For 11 crystals of space group Imm2, the density of states near the Fermi level and formation energy were calculated with LDA, using VASP 6.6.1, and are given below. The column of mean atomic mass was derived from the formulas alone.

| crystal | mean atomic mass (u) | DOS within 0.2 eV of the Fermi level (states/eV per atom) | formation energy (eV/atom) |
|---|---|---|---|
| Hf4W3 | 180.78 | 1.062 | 0.2787 |
| Hf4Ta3 | 179.54 | 1.292 | 0.1815 |
| CoNiOsSi6 | 52.93 | 0.358 | -0.4425 |
| Ta2AsP | 116.95 | 0.131 | -0.8177 |
| Al2GaAsN2 | 37.77 | 0.136 | -0.8869 |
| Nb2AsP | 72.93 | 0.171 | -0.9354 |
| Zr3MoN2 | 66.27 | 0.553 | -1.2915 |
| Hf3MoN2 | 109.91 | 0.518 | -1.3111 |
| Ti3MoN2 | 44.59 | 0.662 | -1.3791 |
| CsLuCuO3 | 69.90 | 0.223 | -1.9155 |
| SrCaRu2O6 | 42.58 | 0.858 | -2.2129 |

No crystal in the table had a density of states near the Fermi level above that of Hf4Ta3, which was 1.292 states/eV per atom, or below that of Ta2AsP, which was 0.131 states/eV per atom. No clear relation between the density of states near the Fermi level and the mean atomic mass was seen in this table. Splitting the table into the 3 crystals that contain hafnium and the rest gave mean densities of states near the Fermi level of 0.957 states/eV per atom and 0.387 states/eV per atom.